Computed densities of crystals of two elements

For 10 crystals of two elements, the densities were calculated with SevenNet-0 using SevenNet 0.13.0, and the results are collected in the table. Unlike the other columns, the mean atomic mass did not come from the calculations. It followed directly from the formula.

| crystal | structure | density (g/cm³) | mean atomic mass (u) |
|---|---|---|---|
| VB2 | P6_3/mmc | 4.699 | 24.2 |
| CrN | P6_3/mmc | 6.744 | 33.0 |
| Cu3S4 | Fd-3m | 4.563 | 45.6 |
| WSi2 | fluorite | 7.857 | 80.0 |
| CuRh | P3m1 | 10.303 | 83.2 |
| Nb3Rh | Pm-3n | 9.090 | 95.4 |
| WMo6 | R-3 | 11.288 | 108.5 |
| Rh3W | P6_3/mmc | 14.087 | 123.1 |
| Rh3Re | P6_3/mmc | 14.315 | 123.7 |
| HoBi | rock salt | 9.848 | 187.0 |

Of the crystals in the table, Rh3Re had the highest density, at 14.315 g/cm³, and Cu3S4 the lowest density, at 4.563 g/cm³. A higher density tended to go with a higher mean atomic mass in this set. WMo6 did not follow this tendency. Its density was higher than that of HoBi (11.288 g/cm³ against 9.848 g/cm³), yet its mean atomic mass was lower, at 108.5 u against 187.0 u. Although the atoms of HoBi were heavier, it was the less dense of the two because they took up more room, with a volume per atom of 31.53 Å³ against 15.96 Å³ for WMo6. Splitting the table gave a mean density of 11.949 g/cm³ for the 4 crystals that contain rhodium and of 7.500 g/cm³ for the rest.